Below you'll find 7 point defects in crystals that contain oxygen with their gap between filled and empty levels, outward shift of the neighbours and maximum shift of a host atom. These are calculated values. The method was PBE, run in VASP.

| crystal | crystal structure | defect | gap between filled and empty levels (eV) | mean outward shift of neighbours (Å) | max. shift of a host atom (Å) |
|---|---|---|---|---|---|
| MgCd2O3 | P-3m1 | Cd vacancy, cell of 23 atoms | 0.000 | 0.124 | 0.14 |
| AlGaIn2O6 | P-6m2 | Al-on-In antisite, cell of 30 atoms | 1.540 | -0.194 | 0.20 |
| SiO2 | C2 | O vacancy (site 5 of 5), cell of 23 atoms | 5.176 | -0.188 | 0.29 |
| Al3GaO6 | R3 | Al-on-Ga antisite, cell of 40 atoms | 4.688 | -0.057 | 0.07 |
| Ga2O3 | C2/m | Ga vacancy (4-fold site), cell of 29 atoms | 0.019 | 0.075 | 0.16 |
| MgZnO2 | P3m1 | Zn vacancy (site 2 of 2), cell of 31 atoms | 0.000 | 0.200 | 0.32 |
| GaCuW2O8 | P2 | W vacancy (6-fold site), cell of 23 atoms | 0.000 | 0.216 | 0.39 |

Outward shift of the neighbours and gap between filled and empty levels mostly move in opposite directions. Where the outward shift of the neighbours is larger, the gap between filled and empty levels is usually smaller. Compare the O vacancy in SiO2 with the Al-on-In antisite in AlGaIn2O6. The O vacancy in SiO2 has the larger outward shift of the neighbours of the two, -0.188 Å against -0.194 Å. Its gap between filled and empty levels is still larger, 5.176 eV against 1.540 eV.